Change in volume per atom and distance to the site's neighbours for scandium-doped crystals that contain carbon

Below you will find 8 scandium-doped crystals that contain carbon. Their change in volume per atom and distance to the site's neighbours were computed with PBE in VASP.

```
crystal   crystal structure                                                                defect  change in volume (%)  mean distance to neighbours (Å)
TaNbC2                P-6m2                                            Sc-doped, cell of 36 atoms                 0.712                           2.3699
HfC               rock salt                                            Sc-doped, cell of 32 atoms                 0.036                           2.3446
HfTaNbC3              P-3m1                                            Sc-doped, cell of 36 atoms                -0.052                           2.3142
ZrNb3C4                R-3m                                            Sc-doped, cell of 32 atoms                 0.400                           2.2866
Hf2TaWC3                R3m                                            Sc-doped, cell of 28 atoms                 0.812                           2.2840
Ti8C5                  R-3m                                            Sc-doped, cell of 26 atoms                 1.381                           2.2515
ZrSiC2                 P3m1                                            Sc-doped, cell of 32 atoms                -0.497                           2.1727
Si3SnC4                P3m1  Sc-doped, +1.5% biaxial strain in the (0001) plane, cell of 32 atoms                 0.692                           2.1563
```

Sc-doped Ti8C5 comes out on top in change in volume per atom, at 1.381 %, while Sc-doped ZrSiC2 sits at the bottom with -0.497 %. Knowing the distance to the site's neighbours of one of these crystals tells you little about its change in volume per atom.